### Lattice parameter c, volume per atom and formation energy of crystals of space group Pmc2_1 that contain indium

Each row is one of 9 crystals of space group Pmc2_1 that contain indium, with its calculated lattice parameter c, volume per atom and formation energy. The method was PBEsol, and the program was VASP.

```
crystal   c (Å)  volume per atom (Å³)  formation energy (eV/atom)
GaInSbAs  7.106                  28.3                      -0.124
InAlSb2   7.362                  31.8                      -0.078
GaInAsP   6.674                  23.9                      -0.262
InHgSnO4  5.506                  13.7                      -1.201
InAgSnO4  5.507                  13.0                      -1.218
InCuSnO4  5.369                  11.9                      -1.231
TaInSeS   5.773                  21.7                      -0.796
InBPN     5.186                  13.6                      -0.152
ZrHfIn2   7.582                  22.2                      -0.148
```

Sort the rows by lattice parameter c, and the volume per atom mostly rises along with it. Compare ZrHfIn2 with GaInSbAs. The lattice parameter c is 7.582 Å for ZrHfIn2 and 7.106 Å for GaInSbAs. The volume per atom is 22.2 Å³ and 28.3 Å³. So ZrHfIn2 has the larger lattice parameter c and yet the smaller volume per atom. Of the crystals, 3 contain oxygen. Their mean lattice parameter c is 5.461 Å, against 6.614 Å for the others. No crystal in the table exceeds ZrHfIn2 in lattice parameter c, at 7.582 Å. None falls below InBPN, at 5.186 Å.